**Films with (100) faces that contain nitrogen: calculated work function and density of states near the Fermi level**

For each of 8 films with (100) faces that contain nitrogen, the work function and density of states near the Fermi level were calculated using PBEsol as implemented in SIESTA, and the results are collected in the following table. The crystal structures had previously been relaxed with r2SCAN.

```
crystal          crystal structure    film  work function (eV)  DOS within 0.2 eV of the Fermi level (states/eV per atom)
WMoN(100)                    I-4m2   4.2 Å               3.972                                                        0.9
Nb2CN(100)                    Imm2   7.4 Å               3.702                                                        0.7
Ta2W2CN3(100)                 Imm2   4.4 Å               4.035                                                        0.7
RuWN(100)                   P4/nmm   7.0 Å               4.510                                                        0.7
Hf4N3(100)                  I4/mmm   9.0 Å               2.490                                                        0.6
Nb3MoCN2(100)                 I4mm  10.9 Å               3.434                                                        0.6
Zr3HfN4(100)                  Imm2   7.9 Å               3.120                                                        0.5
ZrHf3Ti2N6(100)               C2/m   9.4 Å               2.749                                                        0.4
```

On the whole, the density of states near the Fermi level tends to be higher where the work function is larger. RuWN(100) and WMoN(100) provide a counterexample. The work function of RuWN(100) is larger (4.510 eV against 3.972 eV), but the density of states near the Fermi level of RuWN(100) is lower (0.7 states/eV per atom against 0.9 states/eV per atom).